# Crystals of space group C2/m that contain nitrogen: transverse speed of sound, mean nearest-neighbour distance, shear modulus and longitudinal speed of sound

These are calculated values, not measured ones: transverse speed of sound, mean nearest-neighbour distance, shear modulus and longitudinal speed of sound for 19 crystals of space group C2/m that contain nitrogen, computed with PET-OMat-S using UPET.

| crystal | transverse speed of sound (km/s) | mean nearest-neighbour distance (Å) | shear modulus (GPa) | longitudinal speed of sound (km/s) |
|---|---|---|---|---|
| Sc4Al3N7 | 6.030 | 2.067 | 150 | 9.9 |
| Ti4CrWN6 | 3.943 | 2.091 | 115 | 7.5 |
| Mg2CdC3N6 | 3.185 | 1.496 | 33 | 6.4 |
| HfMo2N3 | 4.059 | 2.189 | 176 | 7.0 |
| Sc2Al3InN6 | 4.707 | 2.004 | 104 | 7.7 |
| Ti5SnN6 | 4.213 | 2.151 | 107 | 7.9 |
| YSc2N3 | 5.240 | 2.290 | 134 | 8.5 |
| Y6ScGaN8 | 4.033 | 2.359 | 93 | 7.0 |
| ZnCd2C3N6 | 2.423 | 1.512 | 26 | 5.3 |
| Ta3NbN4 | 3.660 | 2.214 | 178 | 6.6 |
| Fe5SnN6 | 3.064 | 2.010 | 68 | 6.6 |
| Y6ScAlN8 | 4.357 | 2.357 | 104 | 7.4 |
| Y2ScInN4 | 4.031 | 2.356 | 98 | 7.0 |
| Zr4CN3 | 4.495 | 2.301 | 142 | 7.7 |
| Y6ScInN8 | 4.229 | 2.391 | 106 | 7.1 |
| Hf5SnN6 | 2.715 | 2.225 | 90 | 5.2 |
| Sc4In3N7 | 4.257 | 2.258 | 110 | 7.3 |
| TiNb4N5 | 3.984 | 2.164 | 120 | 7.6 |
| Y2InN3 | 3.512 | 2.409 | 80 | 6.2 |

Sorting by transverse speed of sound does not put the mean nearest-neighbour distance in any recognizable order. Y2InN3 has the largest mean nearest-neighbour distance in the table at 2.409 Å, and Mg2CdC3N6 the smallest mean nearest-neighbour distance at 1.496 Å. The calculations do not settle whether each of these crystals can be made. Some are paper structures only.